# Films that contain bismuth: ionisation energy, surface energy, minimum direct gap and mean nearest-neighbour distance

For 16 films that contain bismuth, the ionisation energy, surface energy, minimum direct gap and mean nearest-neighbour distance were calculated with r2SCAN using VASP 6.6.1, and the results are given below.

\begin{tabular}{lrrrrrr}
\hline
crystal & crystal structure & film & ionisation energy (eV) & surface energy (J/m²) & minimum direct gap (eV) & mean nearest-neighbour distance (Å) \\
\hline
NaBiF6(001) & Fm-3m & 13.0 Å & 10.4 & 0.1 & 3.64 & 2.03 \\
BiPO4(001) & Cmcm & 10.8 Å & 7.5 & 0.4 & 4.44 & 1.67 \\
NbVBi2O8(100) & I-4m2 & 7.4 Å & 7.5 & 0.4 & 3.43 & 1.86 \\
SrBi2O6(11-20) & P-31m & 11.2 Å & 7.3 & 1.1 & 1.24 & 2.12 \\
NbSi2BiO8(100) & I-4m2 & 10.2 Å & 6.7 & 0.5 & 2.01 & 1.72 \\
BiS2(001) & C2/m & 22.0 Å & 5.2 & 0.2 & 1.73 & 2.41 \\
Al3GaBiAs3(11-20) & R3m & 6.2 Å & 5.1 & 0.7 & 0.29 & 2.48 \\
Al2InBi2As(010) & Cm & 4.5 Å & 5.0 & 0.4 & 1.54 & 2.55 \\
Na3BiO4(010) & P2/c & 13.4 Å & 5.0 & 0.7 & 1.48 & 2.18 \\
KBiS2(11-20) & R-3m & 4.2 Å & 4.6 & 0.2 & 2.79 & 2.68 \\
Ba2TaBiO6(010) & C2/m & 9.1 Å & 4.5 & 0.9 & 1.13 & 2.14 \\
Al2GaBi3(010) & Imm2 & 20.2 Å & 4.4 & 0.5 & 0.24 & 2.75 \\
CuBiSeO(100) & P4/nmm & 7.8 Å & 4.3 & 0.5 & 0.75 & 2.27 \\
TiCoBi(110) & half-Heusler & 6.3 Å & 4.2 & 1.6 & 0.15 & 2.48 \\
Ca4Bi2O(100) & I4/mmm & 4.7 Å & 3.3 & 0.7 & 0.87 & 2.66 \\
Na3Bi(0001) & P6\_3/mmc & 9.6 Å & 2.9 & 0.3 & 0.56 & 3.14 \\
\hline
\end{tabular}

The largest minimum direct gap was found for BiPO4(001), at 4.44 eV. The smallest minimum direct gap belonged to TiCoBi(110), at 0.15 eV. As a tendency, the minimum direct gap was larger for crystals with a higher ionisation energy. Against this tendency, the minimum direct gap of SrBi2O6(11-20) (1.24 eV) was smaller than that of KBiS2(11-20) (2.79 eV), even though its ionisation energy was higher (7.3 eV against 4.6 eV). The 3 crystals that contain aluminium had a mean minimum direct gap of 0.69 eV, the others one of 1.86 eV.